## Table of work function and density of states near the Fermi level: films with (010) faces

This table holds calculated work function and density of states near the Fermi level for 20 films with (010) faces. The method is r2SCAN+SOC, and the program is the unnamed code. Structures were relaxed beforehand with PBE.

```
crystal             crystal structure                     film  work function (eV)  DOS within 0.2 eV of the Fermi level (states/eV per atom)
Si6Ge2SnC3(010)                    Cm                    5.4 Å                5.31                                                      0.398
Pt3Te4Se2(010)                     Cm                    6.0 Å                5.22                                                      0.516
W5Mo(010)                        Cmmm                    6.8 Å                4.91                                                      0.833
Pt2W10Si15Ge3(010)                  –  12 Å, Pt at the surface                4.79                                                      0.445
NiPtGe2(010)                        –  11 Å, Ge at the surface                4.79                                                      0.356
NiPtSi2(010)                   Pmc2_1                   17.6 Å                4.74                                                      0.411
TaWMo2(010)                      Cmm2                    9.1 Å                4.72                                                      0.713
Pt2SiGe(010)                   Pmc2_1                   18.3 Å                4.71                                                      0.364
VNiPt(010)                       Imm2                    5.5 Å                4.53                                                      1.566
Ru2SbP(010)                    Pmn2_1                   19.4 Å                4.48                                                      0.614
TiTaAl4(010)                     Amm2                    7.9 Å                4.37                                                      0.463
WMoSi2Ge2(010)                   Amm2                    9.3 Å                4.33                                                      0.451
W2Si3Ge(010)                        –  12 Å, Ge at the surface                4.33                                                      0.495
Nb3WSi8(010)                     Immm                   12.2 Å                4.33                                                      0.375
VW2N3(010)                       Amm2                    4.3 Å                4.28                                                      0.642
SiGe2Pb(010)                   Pmn2_1                    8.5 Å                4.07                                                      0.265
ZrWSi2(010)                    Pmc2_1                    5.0 Å                4.06                                                      0.412
AlWMo2N4(010)                      Cm                    7.7 Å                4.04                                                      0.349
HfTiSi2(010)                   Pmc2_1                   10.3 Å                3.98                                                      0.643
Ti3WCN(010)                      Imm2                    6.4 Å                3.62                                                      0.518
```

Work function and density of states near the Fermi level are not clearly related in these data. For the 3 crystals that contain nitrogen, the mean work function comes to 3.98 eV. The remaining crystals give 4.57 eV.